## A table of change in volume per atom and distance to the site's neighbours for mercury-doped crystals

Below are 7 mercury-doped crystals with their change in volume per atom and distance to the site's neighbours, each calculated with rVV10 using the unnamed code.

| crystal | crystal structure | defect | change in volume (%) | mean distance to neighbours (Å) |
|---|---|---|---|---|
| GeBi2Te4 | R-3m | Hg-doped, cell of 28 atoms | -1.58 | 3.2203 |
| Sn2Sb2Te4S | P-3m1 | Hg-doped, cell of 36 atoms | -0.90 | 3.1869 |
| Sb2Te2Se | R-3m | Hg-doped, cell of 35 atoms | -0.72 | 3.1058 |
| InSe | P6_3/mmc | Hg-doped, cell of 32 atoms | -0.57 | 2.7611 |
| ScGeSbTe4 | R3m | Hg-doped, cell of 28 atoms | -0.47 | 3.1988 |
| Zn3In2Te6 | P3m1 | Hg-doped, cell of 33 atoms | -0.27 | 2.8755 |
| GaS | R-3m | Hg-doped, cell of 28 atoms | 0.81 | 2.6149 |

In general, crystals with a larger distance to the site's neighbours have a smaller change in volume per atom, although the relation is only approximate. The trend does not hold for Hg-doped ScGeSbTe4 and Hg-doped Sb2Te2Se. With 3.1988 Å against 3.1058 Å, Hg-doped ScGeSbTe4 has the larger distance to the site's neighbours, and still its change in volume per atom, at -0.47 %, is larger than that of Hg-doped Sb2Te2Se, at -0.72 %. With almost equal distance to the site's neighbours (3.2203 Å for Hg-doped GeBi2Te4, 3.1988 Å for Hg-doped ScGeSbTe4), these two still differ clearly in change in volume per atom: -1.58 % against -0.47 %.